Calculated bulk moduli of crystals of two elements

In the unnamed code, with PBE, the bulk moduli were calculated for 16 crystals of two elements, and the table reports the results. Unlike the other columns, the mean atomic mass comes from the formula rather than from the calculations.

\begin{tabular}{lrrr}
\hline
crystal & structure & mean atomic mass (u) & bulk modulus (GPa) \\
\hline
RuC & R-3m & 57 & 287 \\
Be2C & antifluorite & 10 & 202 \\
CoAl & CsCl type & 43 & 180 \\
NbPd & R-3m & 100 & 177 \\
TiO2 & I4\_1/amd & 27 & 173 \\
SiO2 & Fd-3m & 20 & 146 \\
NiAs & NiAs type & 67 & 133 \\
ZrH2 & I4/mmm & 31 & 130 \\
CuZn & CsCl type & 64 & 115 \\
SeS & Fm-3m & 56 & 77 \\
LaH2 & fluorite & 47 & 62 \\
SnGe3 & I4/mmm & 84 & 58 \\
LaF & P6\_3/mmc & 79 & 50 \\
MgH2 & rutile & 9 & 48 \\
GeS2 & I-42d & 46 & 18 \\
TeO2 & Pbca & 53 & 16 \\
\hline
\end{tabular}

In this table, the bulk modulus and the mean atomic mass show no clear relation. Consider CoAl and NbPd: the bulk moduli are nearly equal, 180 GPa and 177 GPa, but the mean atomic masses are 43 u and 100 u.